# Crystals of three elements: minimum direct gaps

For 11 crystals of three elements, the minimum direct gaps given below were calculated at the PW91 level using ABINIT. The geometries were not optimised in these runs but taken from relaxations performed with PBE. The values of mean atomic mass derive from the composition, not from the calculations.

```
crystal            mean atomic mass (u)  minimum direct gap (eV)
InAlSb2 (R3m)                     96.33                      0.1
AlIn3N4 (Cmmm)                    53.43                      0.3
Cd5Te3Se2 (I-4m2)                110.28                      0.4
Cs2TeSe2 (Cmc2_1)                110.27                      0.8
ScInN2 (Cm)                       46.95                      1.5
SnSiO4 (P-42_1m)                  35.13                      1.7
Sr2BrN (R-3m)                     67.29                      2.0
Ga3AlN4 (Pm)                      36.52                      2.2
Si7SnC8 (P3m1)                    25.71                      2.3
MgGa2O4 (Imma)                    32.54                      2.4
KAlF4 (I-4m2)                     23.68                      6.5
```

Among the crystals listed, KAlF4 has the largest minimum direct gap (6.5 eV) and InAlSb2 the smallest (0.1 eV). Minimum direct gap and mean atomic mass broadly run against each other in this set, with a larger minimum direct gap usually matched by a lower mean atomic mass. The tendency does not hold for Cd5Te3Se2 compared with InAlSb2. Although the minimum direct gap of Cd5Te3Se2 is larger, 0.4 eV as opposed to 0.1 eV, its mean atomic mass of 110.28 u is higher than the 96.33 u of InAlSb2. For the 3 crystals that contain indium, the minimum direct gap averages 0.6 eV. The remaining crystals average 2.3 eV.